Calculated mean nearest-neighbour distance and density for crystals of space group P3m1

Below, the mean nearest-neighbour distance and density of 7 crystals of space group P3m1 are shown. These values were obtained from r2SCAN calculations in the unnamed plane-wave code. The mean atomic mass was not calculated here. It is given by the chemical formula alone.

| crystal | mean nearest-neighbour distance (Å) | mean atomic mass (u) | density (g/cm³) |
|---|---|---|---|
| Si2Ge | 2.38 | 42.9 | 3.41 |
| Ga5InSb6 | 2.67 | 99.5 | 5.53 |
| AlGaIn2N4 | 1.97 | 47.8 | 6.02 |
| ZnSnN2 | 2.04 | 53.0 | 6.48 |
| AlAg | 2.75 | 67.4 | 6.76 |
| Ti2CuAg | 2.70 | 66.8 | 6.91 |
| TiTaNb2C4 | 2.11 | 57.8 | 7.52 |

The mean nearest-neighbour distance ranges from 1.97 Å for AlGaIn2N4 to 2.75 Å for AlAg. Crystals with a higher mean atomic mass mostly have a larger mean nearest-neighbour distance as well. This is a tendency, not a strict rule. One exception is ZnSnN2 compared with Si2Ge: ZnSnN2 has the higher mean atomic mass of the two (53.0 u against 42.9 u), yet its mean nearest-neighbour distance is smaller (2.04 Å against 2.38 Å).